This table covers 10 crystals that contain germanium. Their maximum zone-centre phonon frequency without LO shift and effective hole mass were calculated with LDA using CP2K.

| crystal | max. phonon at Γ, no LO shift (cm⁻¹) | hole mass (mₑ) |
|---|---|---|
| ScGeBiTe4 (R3m) | 235.8 | 0.18 |
| Si4Ge5Sn (I-4) | 406.4 | 0.14 |
| SiGe2 (Imm2) | 410.6 | 0.13 |
| SiGe (zinc blende) | 416.3 | 0.17 |
| Si5GeSn2 (P-42m) | 445.4 | 0.16 |
| SiGe (P2_1/m) | 495.7 | 0.16 |
| Si2Ge (P3m1) | 496.2 | 0.18 |
| Si7Ge (Pmm2) | 512.0 | 0.21 |
| Si2GeC (I-42d) | 712.7 | 0.87 |
| ZrTiGe2O6 (P4mm) | 898.6 | 0.61 |

In most cases, a crystal whose effective hole mass is larger also has a higher maximum zone-centre phonon frequency without LO shift. ScGeBiTe4 runs against this tendency: its effective hole mass of 0.18 mₑ is larger than that of Si5GeSn2 (0.16 mₑ), yet its maximum zone-centre phonon frequency without LO shift, 235.8 cm⁻¹, is lower than the 445.4 cm⁻¹ of Si5GeSn2.